### Calculated formation energy, effective electron mass and effective hole mass: crystals of space group Fmmm

Here we have 12 crystals of space group Fmmm, and for each one the table lists the formation energy, effective electron mass and effective hole mass, all calculated with PBEsol in VASP 6.6.1.

| crystal | formation energy (eV/atom) | electron mass (mₑ) | hole mass (mₑ) |
|---|---|---|---|
| Cs2AgAuBr2Cl4 | -1.12 | 0.225 | 0.3 |
| Ca5Mg3C16 | 0.26 | 0.475 | 1.8 |
| ZrSi4GeSn2O16 | -2.28 | 0.327 | 1.6 |
| Ca3Mg5C16 | 0.35 | 0.460 | 1.3 |
| Rb2Pt3S4 | -0.74 | 0.839 | 1.0 |
| GaTlSeS | -0.57 | 0.318 | 0.5 |
| BaTeSe | -1.23 | 0.359 | 0.4 |
| Ba2Hf2S3O3 | -2.59 | 0.274 | 0.7 |
| LaTaN2O | -2.08 | 0.344 | 0.3 |
| Cs2Pb2I3Br2Cl | -1.30 | 0.158 | 0.1 |
| Rb2Pt3Se4 | -0.65 | 0.641 | 0.6 |
| Cs2Pb2IBr2Cl3 | -1.43 | 0.201 | 0.2 |

On the whole, effective electron mass and effective hole mass go up together, in the sense that crystals whose effective electron mass is larger mostly have a larger effective hole mass. Not every pair fits. With 0.641 mₑ, Rb2Pt3Se4 has a larger effective electron mass than ZrSi4GeSn2O16 (0.327 mₑ), and still its effective hole mass of 0.6 mₑ is smaller than that of ZrSi4GeSn2O16, 1.6 mₑ. Averaging the effective hole mass over the 3 crystals that contain chlorine gives 0.2 mₑ. Over the others it gives 0.9 mₑ.